For each of 9 crystals of four elements the table gives minimum optical phonon frequency, elastic constant C44, Young's modulus and maximum zone-centre phonon frequency without LO shift from r2SCAN calculations run in the unnamed code.

```
crystal,structure,min. optical phonon at Γ (cm⁻¹),C44 (GPa),Young's modulus (GPa),"max. phonon at Γ, no LO shift (cm⁻¹)"
ScAl2GaN4,P4/mmm,147.70,240,434.2,794.4
CaMgHf2P4,P4/mmm,46.71,55,165.8,415.3
TaAlNiCu,P4mm,137.95,127,185.9,312.5
GaInAg2S4,I-4,32.31,22,47.5,342.6
AlCuC2O6,R-3,98.76,5,78.5,1433.0
GaIn5SbP5,P3m1,27.32,26,79.8,343.8
HfTi2CN2,P-3m1,126.36,194,447.1,618.7
Lu2Si3N4O3,P-42_1m,60.28,84,256.2,1089.5
AlGa5SbP5,P3m1,38.80,40,124.2,446.9
```

Crystals with a higher elastic constant C44 tend to have a higher Young's modulus. An exception: ScAl2GaN4 has a higher elastic constant C44 than HfTi2CN2 (240 GPa against 194 GPa), yet its Young's modulus is lower (434.2 GPa against 447.1 GPa). Whether each of these crystals can actually be made is not settled by such calculations, and some are purely hypothetical.